Crystals of four elements: minimum optical phonon frequency and Poisson's ratio

Here we have 12 crystals of four elements, and for each one the minimum optical phonon frequency and Poisson's ratio were calculated with MACE-MPA-0, using MACE.

```
crystal            min. optical phonon at Γ (cm⁻¹)  Poisson's ratio
NbVCN (P3m1)                                 162.7           0.3329
NbWSi3Ge (Cm)                                138.0           0.2225
HfCrCN (P3m1)                                121.6           0.3062
ZrTi2N2O (I4mm)                              120.8           0.3470
TiNbWN3 (Pm)                                 107.0           0.3147
Sc8GaInN10 (P-1)                             100.9           0.2208
ZrHf2NiSi4 (Pm)                               85.9           0.3128
MnSnPN (P3m1)                                 83.0           0.3577
KNa7B4O10 (P1)                                71.9           0.2992
ZrNb2CN2 (I4/mmm)                             70.9           0.4053
PbBiSbO6 (P312)                               62.0           0.3000
TiPtSn2Se8 (C2/m)                            -60.1           0.2901
```

ZrNb2CN2 comes out with the highest Poisson's ratio in the table, 0.4053, while Sc8GaInN10 has the lowest, 0.2208. Knowing the minimum optical phonon frequency of a crystal here doesn't tell you much about its Poisson's ratio, since the two aren't related in any obvious way. Averaged over the 3 crystals that contain zirconium, the Poisson's ratio is 0.3550. For the remaining ones it is 0.2938. One thing to watch in this table is how imaginary frequencies are written. They show up as negative numbers, and any negative entry tells us the structure isn't stable in this form. Some of these crystals exist only on paper, and calculations of this kind don't show whether all of them can be made.